## Calculated electron affinity, band gap and surface energy of films with (100) faces that contain oxygen

For 7 films with (100) faces that contain oxygen, the electron affinity, band gap and surface energy were calculated with r2SCAN, using the unnamed plane-wave code, and are collected in the table.

```
crystal	crystal structure	film	electron affinity (eV)	band gap (eV)	surface energy (J/m²)
HfGeO4(100)	Cmmm	13.2 Å	6.425	1.79	1.08
Pb3O4(100)	Pbam	13.6 Å	4.677	1.59	0.32
ScZrTaO6(100)	P4_2nm	9.6 Å	3.946	4.07	1.28
ScHfTaO6(100)	P4_2nm	4.8 Å	3.522	4.51	1.29
Li3SbO4(100)	I4/mmm	8.3 Å	3.492	2.75	0.68
SrCaTi2O6(100)	I-42m	5.4 Å	2.164	3.64	1.00
BaSrCa2Sb2O(100)	I4mm	4.8 Å	1.466	0.96	0.74
```

Across the table, the electron affinity shows no clear dependence on the surface energy. At the top of the range in electron affinity stands HfGeO4(100) with 6.425 eV. At the bottom stands BaSrCa2Sb2O(100) with 1.466 eV.